Calculated shear modulus, Poisson's ratio and lattice parameter a for crystals of space group P2/m that contain carbon

The table below lists the shear modulus, Poisson's ratio and lattice parameter a of 8 crystals of space group P2/m that contain carbon, all calculated with MACE-MPA-0 in MACE 0.3.16.

| crystal | shear modulus (GPa) | Poisson's ratio | a (Å) |
|---|---|---|---|
| Zr4Hf4SiCN6 | 114.22 | 0.28 | 5.753 |
| Ta2W2CN | 91.90 | 0.35 | 4.851 |
| HfTaC2 | 231.34 | 0.22 | 5.587 |
| TiTaNb2C4 | 200.29 | 0.24 | 5.458 |
| CaAl2C2 | 53.92 | 0.28 | 4.104 |
| HfTiTa4Nb4C10 | 200.53 | 0.25 | 5.492 |
| CaIn2C2 | 26.68 | 0.32 | 4.034 |
| TaVC2 | 182.87 | 0.25 | 5.324 |

There is a general tendency in the table for a larger lattice parameter a to go along with a higher shear modulus. Compare Zr4Hf4SiCN6 and TiTaNb2C4: the lattice parameter a is larger for Zr4Hf4SiCN6 (5.753 Å, against 5.458 Å), while the shear modulus is lower (114.22 GPa, against 200.29 GPa). If we separate the 3 crystals that contain hafnium from the rest, the mean lattice parameter a comes to 5.611 Å for that group and 4.754 Å for the others. The largest lattice parameter a belongs to Zr4Hf4SiCN6 (5.753 Å), while CaIn2C2 has the smallest (4.034 Å). It is worth keeping in mind that such calculations cannot tell whether every one of these crystals can be produced. Some of them are known only from theory.